Here are 8 sheets that contain nitrogen with their band gap and electron affinity. Every value comes from an RPBE calculation run in GPAW.

```
crystal  band gap (eV)  electron affinity (eV)
BN               4.554                   1.171
AlN              2.842                   2.349
Al3P2N           1.824                   2.875
Al4PN3           1.608                   3.179
B3P2N            0.954                   3.426
Al2PN            0.993                   3.619
Al4P3N           1.238                   3.909
Ga3P2N           0.761                   4.091
```

No crystal in the table exceeds the electron affinity of Ga3P2N, at 4.091 eV, and none falls below that of BN, at 1.171 eV. There is a clear tendency here for a larger electron affinity to come with a smaller band gap. The trend does not hold for Al4P3N and B3P2N. With 3.909 eV against 3.426 eV, Al4P3N is the one whose electron affinity is larger, but its band gap is larger (1.238 eV against 0.954 eV).